# Table of lattice parameter a and Young's modulus for crystals of space group P31m

For 10 crystals of space group P31m, the lattice parameter a and Young's modulus below were calculated with PET-OMat-S+D3(BJ) in UPET.

\begin{tabular}{lrr}
\hline
crystal & a (Å) & Young's modulus (GPa) \\
\hline
Cd6TeSe2S3 & 7.4181 & 37.7 \\
Ga3In3Sb5P & 7.6078 & 63.9 \\
Ga2In2TeSeS2 & 6.7245 & 36.6 \\
GaIn2B3P3N3 & 5.7089 & 213.5 \\
Cd6TeS5 & 7.3169 & 40.9 \\
Hg6TeS5 & 7.3744 & 32.6 \\
Cd6Te5Se & 7.8957 & 33.4 \\
Sc2Al3InN6 & 5.6869 & 179.9 \\
MgZn3Hg2Se6 & 7.1427 & 51.1 \\
Zn6TeS5 & 6.7220 & 76.7 \\
\hline
\end{tabular}

The Young's modulus is highest for GaIn2B3P3N3 (213.5 GPa) and lowest for Hg6TeS5 (32.6 GPa). The lattice parameter a tends to be smaller where the Young's modulus is higher. Ga3In3Sb5P runs against this: its Young's modulus is higher than that of Ga2In2TeSeS2 (63.9 GPa against 36.6 GPa), but its lattice parameter a is larger (7.6078 Å against 6.7245 Å). In the series Zn6TeS5 76.7 GPa, Cd6TeS5 40.9 GPa, Hg6TeS5 32.6 GPa, one element moves down its group, and the Young's modulus falls at each step.